The following table gives the lattice parameter c, minimum direct gap and mean nearest-neighbour distance for 7 crystals of space group Pmn2_1. The values are results of r2SCAN+D4 calculations run in the unnamed plane-wave code. These calculations do not establish that each of the crystals can be prepared, and some have so far been described only on paper.

| crystal | c (Å) | minimum direct gap (eV) | mean nearest-neighbour distance (Å) |
|---|---|---|---|
| B2PN | 4.731 | 0.943 | 1.677 |
| Al2PN | 5.514 | 0.681 | 2.012 |
| MgCu2SiS4 | 6.148 | 2.279 | 2.208 |
| Li2MgSiS4 | 6.224 | 3.817 | 2.228 |
| MgAg2SiS4 | 6.504 | 2.194 | 2.261 |
| GaAlP2 | 5.446 | 1.874 | 2.357 |
| GaAlSb2 | 6.123 | 1.220 | 2.649 |

As a rule, though not without exceptions, a larger minimum direct gap is accompanied by a larger lattice parameter c. A counterexample is provided by B2PN and Al2PN. The former has the larger minimum direct gap, 0.943 eV as opposed to 0.681 eV, but the smaller lattice parameter c, 4.731 Å as opposed to 5.514 Å. A comparison of group means shows that the 3 crystals that contain sulfur average 2.763 eV in minimum direct gap, and the others 1.179 eV.